Crystals of space group I-4 compared by band gap, extinction coefficient at 589 nm and reflectance at 589 nm

Each row of the table is one of 6 crystals of space group I-4, and the columns give the band gap, extinction coefficient at 589 nm and reflectance at 589 nm. These values were obtained by calculation with PBEsol in VASP.

```json
[
  {"crystal": "AlGaAu2Se4", "band gap (eV)": 0.00, "extinction coefficient at 589 nm": 1.39, "reflectance at 589 nm (%)": 34},
  {"crystal": "Cu2HgSnS4", "band gap (eV)": 0.00, "extinction coefficient at 589 nm": 1.16, "reflectance at 589 nm (%)": 31},
  {"crystal": "CdCu2SiTe4", "band gap (eV)": 0.35, "extinction coefficient at 589 nm": 1.01, "reflectance at 589 nm (%)": 37},
  {"crystal": "MgCuAgSiSe4", "band gap (eV)": 0.67, "extinction coefficient at 589 nm": 0.59, "reflectance at 589 nm (%)": 30},
  {"crystal": "Zn4SiGeO8", "band gap (eV)": 2.29, "extinction coefficient at 589 nm": 0.00, "reflectance at 589 nm (%)": 12},
  {"crystal": "Na2AlBS4", "band gap (eV)": 3.64, "extinction coefficient at 589 nm": 0.00, "reflectance at 589 nm (%)": 17}
]
```

A mean band gap of 0.34 eV for the 3 crystals that contain copper stands against 1.98 eV for all the others. In this table, band gap and extinction coefficient at 589 nm tend to pull against each other, with a larger band gap in most cases pairing with a lower extinction coefficient at 589 nm.

It is common for PBEsol to give band gaps below the measured values. Calculations like these do not tell us whether all of these crystals can actually be made. Some of them exist only on paper.